We compute the mean nearest-neighbour distance and surface energy of 11 films that contain selenium with MACE-MPA-0, using MACE 0.3.16, and collect the results in the table below.

```
crystal          crystal structure    film  mean nearest-neighbour distance (Å)  surface energy (J/m²)
HgSe(110)              zinc blende  11.1 Å                                 2.67                  0.133
Pb3Se2S(11-20)               P-3m1   8.5 Å                                 2.82                  0.213
Ag3PSe4(100)                Pmn2_1  11.8 Å                                 2.38                  0.223
Cd5TeSe2S2(100)              I-4m2   8.6 Å                                 2.61                  0.245
MgCdSe2(11-20)                P3m1   4.3 Å                                 2.54                  0.287
LiGaSe2(110)                 I-42d   6.2 Å                                 2.40                  0.394
CsErSe4(100)                P4/nbm   6.1 Å                                 2.71                  0.398
Li2Se(110)            antifluorite  17.0 Å                                 2.57                  0.421
Ca4Sb2Se(11-20)              P-6m2   9.9 Å                                 2.94                  0.439
AlInAg2Se4(100)                I-4  12.0 Å                                 2.47                  0.513
La2SeO2(11-20)               P-3m1   6.1 Å                                 2.47                  0.826
```

We find no clear trend linking the mean nearest-neighbour distance to the surface energy across these crystals. The largest mean nearest-neighbour distance belongs to Ca4Sb2Se(11-20) (2.94 Å) and the smallest mean nearest-neighbour distance to Ag3PSe4(100) (2.38 Å).